**Computed minimum direct gap and mean nearest-neighbour distance for sheets that contain selenium**

Each of the 12 sheets that contain selenium in the table was calculated with revTPSS using VASP, and the columns give their minimum direct gap and mean nearest-neighbour distance.

```
crystal     minimum direct gap (eV)  mean nearest-neighbour distance (Å)
Bi2Se3                          1.4                                 2.90
Ge2Bi2Se5                       0.8                                 2.83
Cd2SeS                          1.9                                 2.69
InSe                            1.9                                 2.66
In2SeS                          2.0                                 2.60
AgBiSb2Se6                      0.7                                 2.59
HfSeS                           0.9                                 2.58
WMoSe4                          1.6                                 2.52
AgBiAs2Se6                      0.9                                 2.44
PtSeS                           1.8                                 2.44
Ga2SeS                          2.6                                 2.40
AgBiP2Se6                       1.7                                 2.33
```

The minimum direct gap does not follow the mean nearest-neighbour distance in any recognisable way here. Of the crystals listed, Bi2Se3 has the largest mean nearest-neighbour distance, 2.90 Å, and AgBiP2Se6 the smallest, 2.33 Å. With 2.60 Å and 2.58 Å, In2SeS and HfSeS are close in mean nearest-neighbour distance, yet their minimum direct gap is 2.0 eV and 0.9 eV respectively.